Crystals of two elements: density and volume per atom

For 10 crystals of two elements, the table gives the density and volume per atom. These are calculated values, obtained with PET-OMAD-S in UPET. The mean atomic mass is not a result of the calculations. It follows directly from the formula of each crystal.

```
crystal   structure  density (g/cm³)  mean atomic mass (u)  volume per atom (Å³)
Ru3O          P-31c           10.948                 79.80                12.104
HfGe2          Fddd           10.376                107.92                17.271
TlSe       P6_3/mmc            7.317                141.68                32.153
GaBi       wurtzite            7.315                139.35                31.635
AlAs           Cmcm            4.723                 50.95                17.915
SiSn           R-3m            4.599                 73.40                26.501
InCl           Cmcm            4.505                 75.13                27.696
Al3Fe    Cu3Au type            4.258                 34.20                13.337
MnAl6          Cmcm            3.432                 30.98                14.987
Li5Mg         P-6m2            0.793                  9.83                20.604
```

The density ranges from 0.793 g/cm³ for Li5Mg up to 10.948 g/cm³ for Ru3O. On the whole, the density is higher where the mean atomic mass is higher, although this is a tendency and not a strict rule. One exception: TlSe has a higher mean atomic mass than Ru3O (141.68 u against 79.80 u), while its density is lower (7.317 g/cm³ against 10.948 g/cm³). TlSe is less dense than Ru3O because its atoms take up more room, 32.153 Å³ per atom against 12.104 Å³. This more than makes up for their greater mass.